Table of minimum direct gap, density, formation energy and volume per atom for crystals that contain yttrium

Here we give the minimum direct gap, density, formation energy and volume per atom of 12 crystals that contain yttrium. The values come from PBE calculations in VASP.

<table>
<tr><th>crystal</th><th>structure</th><th>minimum direct gap (eV)</th><th>density (g/cm³)</th><th>formation energy (eV/atom)</th><th>volume per atom (Å³)</th></tr>
<tr><td>Y3AlIn2N6</td><td>P4mm</td><td>0.49</td><td>6.3</td><td>−0.8478</td><td>13.4</td></tr>
<tr><td>Y2Al3GaN6</td><td>Cm</td><td>2.27</td><td>4.4</td><td>−1.1534</td><td>13.0</td></tr>
<tr><td>YN</td><td>NiAs type</td><td>0.28</td><td>5.7</td><td>−1.3790</td><td>15.1</td></tr>
<tr><td>Y3AlN4</td><td>C2/m</td><td>1.19</td><td>5.4</td><td>−1.3961</td><td>13.3</td></tr>
<tr><td>Y3Sc3GaN7</td><td>R3m</td><td>1.02</td><td>5.3</td><td>−1.4997</td><td>12.6</td></tr>
<tr><td>YHO2</td><td>Pnma</td><td>4.79</td><td>4.1</td><td>−2.6618</td><td>12.2</td></tr>
<tr><td>LaYNb2O8</td><td>I-4</td><td>3.98</td><td>5.5</td><td>−3.1959</td><td>13.5</td></tr>
<tr><td>LaY2AlO6</td><td>Cm</td><td>2.88</td><td>5.2</td><td>−3.2421</td><td>14.1</td></tr>
<tr><td>La2YSc3O9</td><td>P-3m1</td><td>2.71</td><td>5.3</td><td>−3.2615</td><td>13.6</td></tr>
<tr><td>Y3AlO6</td><td>R3</td><td>4.67</td><td>5.0</td><td>−3.3486</td><td>12.9</td></tr>
<tr><td>LaY2ScO6</td><td>Cm</td><td>3.42</td><td>5.3</td><td>−3.4647</td><td>14.2</td></tr>
<tr><td>LiYF4</td><td>R-3m</td><td>6.87</td><td>3.6</td><td>−3.6178</td><td>13.1</td></tr>
</table>

LiYF4 has the largest minimum direct gap in the table, 6.87 eV. YN has the smallest, 0.28 eV. In most cases, a crystal with a larger minimum direct gap has a lower formation energy. This is a tendency, not a law. Among the departures from this tendency is YHO2. Its minimum direct gap of 4.79 eV exceeds the 2.71 eV of La2YSc3O9, whereas its formation energy (−2.6618 eV/atom) is higher than the −3.2615 eV/atom found for La2YSc3O9. Compare Y2Al3GaN6 with Y3Sc3GaN7 as well. Their minimum direct gaps are 2.27 eV and 1.02 eV, so the minimum direct gap of Y2Al3GaN6 is larger. Their formation energies are −1.1534 eV/atom and −1.4997 eV/atom. The formation energy of Y2Al3GaN6 is thus higher, which again goes against the trend. Split the table in two. The 5 crystals that contain nitrogen have a mean minimum direct gap of 1.05 eV. The remaining ones average 4.19 eV. Expect PBE to give slightly larger volumes than measured. This makes the densities slightly too low.